For 10 crystals that contain scandium, CP2K calculations at the PBE level give the densities of states near the Fermi level shown below. The structures used here were relaxed with r2SCAN in advance. Unlike the other columns, mean atomic mass is taken from the formula rather than calculated.

```
crystal     structure  DOS within 0.2 eV of the Fermi level (states/eV per atom)  mean atomic mass (u)
ScSbTe2Se        Imm2                                                       0.69                   100
ScCdGe         P6_3mc                                                       0.46                    77
ScRuGe          P-62m                                                       0.31                    73
ScZrInC         P-6m2                                                       0.61                    66
ScAl2InAs4     P4/mmm                                                       0.31                    64
MgScGe       P6_3/mmc                                                       0.47                    47
LiSc2Ga2       P4/mbm                                                       0.75                    47
LiScGe         P6_3mc                                                       0.24                    42
ScAl            Fd-3m                                                       1.25                    36
Mg2ScPO2       I4/mmm                                                       0.02                    26
```

Mean atomic mass and density of states near the Fermi level are not clearly related in these data. The density of states near the Fermi level is highest for ScAl, at 1.25 states/eV per atom, and lowest for Mg2ScPO2, at 0.02 states/eV per atom.